We consider here 7 crystals of four elements, whose mean nearest-neighbour distance, elastic constant C12, elastic constant C33 and minimum optical phonon frequency were computed with PET-OMat-S in UPET 0.3.1 and are listed in the table that follows.

| crystal | structure | mean nearest-neighbour distance (Å) | C12 (GPa) | C33 (GPa) | min. optical phonon at Γ (cm⁻¹) |
|---|---|---|---|---|---|
| La2TiNiO6 | P4/mmm | 2.0846 | 92 | 282.1 | −102.69 |
| LiY3Hg2Pd2 | R-3m | 2.8764 | 57 | 34.0 | 38.48 |
| Sc3Al2GaN6 | P3m1 | 1.9787 | 110 | 209.9 | 39.40 |
| Zr6AlSiC4 | P-6m2 | 2.4044 | 85 | 274.2 | 54.92 |
| HfTaNb4N6 | P3m1 | 2.2077 | 193 | 350.0 | 75.01 |
| LaCeCo2Si2 | P4mm | 2.5530 | 38 | 123.3 | 103.92 |
| AlSbPN | P3m1 | 2.1370 | 89 | 97.3 | 110.08 |

In most cases, the crystal with the higher elastic constant C12 of a given pair is the one with the smaller mean nearest-neighbour distance. Compare HfTaNb4N6 with La2TiNiO6: the elastic constant C12 is higher for HfTaNb4N6 (193 GPa, against 92 GPa), whereas the mean nearest-neighbour distance is larger (2.2077 Å, against 2.0846 Å).

A negative figure among the phonon frequencies tabulated here should be understood as an imaginary frequency, from which it follows that the structure is not stable in this form. The calculations leave open whether every crystal considered here can be produced, and certain of them are known only as hypothetical structures.